For 9 crystals that contain oxygen, the band gaps were calculated with LDA, using GPAW, and the results are collected in the following table. The geometries entering these calculations come from an earlier relaxation with r2SCAN. Unlike the other columns, the mean atomic mass is not calculated but taken from the formula.

```
crystal            structure  band gap (eV)  mean atomic mass (u)
Y2Si2O7                 C2/m          4.685                 31.45
LaTiO3      cubic perovskite          0.000                 46.95
Ir3RuO8                 Immm          0.000                 67.14
IrRuO4                  Cmmm          0.000                 59.55
K2NbBiO6                Pmm2          0.000                 47.61
Ge3SnO8                 C2/m          1.228                 38.72
BaSr2Ti3O9            P4/mmm          1.750                 40.01
NbO2                  I4_1/a          0.151                 41.63
GeO2                    Pbcn          1.828                 34.88
```

In general, a larger band gap goes together with a lower mean atomic mass. BaSr2Ti3O9 and Ge3SnO8 form an exception: with band gap values of 1.750 eV and 1.228 eV, the mean atomic mass of BaSr2Ti3O9 (40.01 u) is higher than that of Ge3SnO8 (38.72 u).